We run r2SCAN calculations in VASP on 13 point defects in crystals that contain sulfur and collect their distance to the site's neighbours and maximum atomic spin moment in the table below.

```
crystal    crystal structure                      defect  mean distance to neighbours (Å)  max. spin moment of an atom (μB)
SiS2                   I-42d  Ni-doped, cell of 24 atoms                             2.15                              0.97
AlPS4                    I-4                    12.5% Ge                             2.21                              0.10
Cu2ZnSnS4                I-4   V-doped, cell of 32 atoms                             2.28                              1.49
NaCrS2                  R-3m                     7.14% P                             2.36                              3.07
HgS              zinc blende  Pd-doped, cell of 32 atoms                             2.39                              0.86
RuS2                    Pa-3  Cl-doped, cell of 24 atoms                             2.46                              0.31
Cd2HgSeS2               P3m1  Mn-doped, cell of 24 atoms                             2.48                              4.39
Mg2CdSe2S             Cmc2_1                    8.33% As                             2.62                              0.33
Na4SeSO8                F222  Cl-doped, cell of 28 atoms                             2.68                              0.21
CrCuS2                   R3m  Pb-doped, cell of 28 atoms                             2.79                              3.04
Cd3TeS2               Cmc2_1  Sb-doped, cell of 36 atoms                             2.82                              0.25
Zn5Te4S                  R3m  Sb-doped, cell of 40 atoms                             2.89                              0.29
NbS2I2                     –               25% Te, sheet                             2.90                              0.40
```

Mn-doped Cd2HgSeS2 has the largest maximum atomic spin moment in the table, 4.39 μB, and AlPS4 with 12.5% Ge has the smallest, 0.10 μB. Maximum atomic spin moment goes up and down with no clear relation to distance to the site's neighbours in these crystals. With 2.46 Å for Cl-doped RuS2 and 2.48 Å for Mn-doped Cd2HgSeS2, the distance to the site's neighbours barely differs, yet we get 0.31 μB and 4.39 μB for the maximum atomic spin moment.